Listed below are 10 crystals of the WC type, each with its Fermi velocity, formation energy and lattice parameter c as calculated with SCAN in VASP.

```
crystal	mean Fermi velocity (×10⁵ m/s)	formation energy (eV/atom)	c (Å)
LuTe	3.9	-1.178	3.9381
MoP	6.6	-0.653	3.1790
TaC	3.9	-0.201	2.8527
AlP	12.5	-0.154	3.0161
TiCu	2.9	0.114	4.4901
TaCu	5.2	0.255	4.5685
NbCu	5.3	0.256	4.6324
CoW	4.0	0.362	4.2141
CoAg	5.9	0.386	4.5651
AgIr	3.4	0.429	4.8321
```

Between LuTe and AgIr lies the full spread in formation energy, from -1.178 eV/atom to 0.429 eV/atom. Where the lattice parameter c is larger, the formation energy is usually higher too. An exception appears with LuTe and TaC. Although LuTe has the larger lattice parameter c (3.9381 Å against 2.8527 Å), its formation energy of -1.178 eV/atom is lower than the -0.201 eV/atom of TaC.